### Computed lattice parameter a, density and minimum direct gap of crystals with the rock-salt structure

Calculations with LAK in VASP 6.6.1 supplied the lattice parameter a, density and minimum direct gap shown here for 14 crystals with the rock-salt structure. Only the formula is needed for the mean atomic mass, so it is not a result of the calculations.

```
crystal   a (Å)  density (g/cm³)  mean atomic mass (u)  minimum direct gap (eV)
BeO      3.6358              3.5                  12.5                      9.9
LiCl     5.1062              2.2                  21.2                      7.8
MgS      5.2068              2.7                  28.2                      5.2
KF       5.2846              2.6                  29.0                      6.7
CaS      5.7336              2.5                  36.1                      3.9
ZnS      5.1215              4.8                  48.7                      3.0
MgSe     5.4962              4.1                  51.6                      3.9
CdO      4.7859              7.8                  64.2                      1.3
InN      4.7074              8.2                  64.4                      1.3
LaN      5.3517              6.6                  76.5                      0.5
BaS      6.4748              4.1                  84.7                      2.9
GeTe     6.1091              5.8                 100.1                      0.2
SrTe     6.7856              4.6                 107.6                      3.0
PbTe     6.6949              7.4                 167.4                      1.4
```

Sorting by mean atomic mass shows a tendency: the higher the mean atomic mass, the larger the lattice parameter a, with some departures. Consider InN and KF. Although the mean atomic mass of InN is higher (64.4 u against 29.0 u), its lattice parameter a is smaller: 4.7074 Å against 5.2846 Å. Also against the trend: CdO has a higher mean atomic mass than MgS (64.2 u vs. 28.2 u) but a smaller lattice parameter a (4.7859 Å vs. 5.2068 Å). At 6.7856 Å, the lattice parameter a of SrTe is the largest listed. BeO sits at the other end with 3.6358 Å.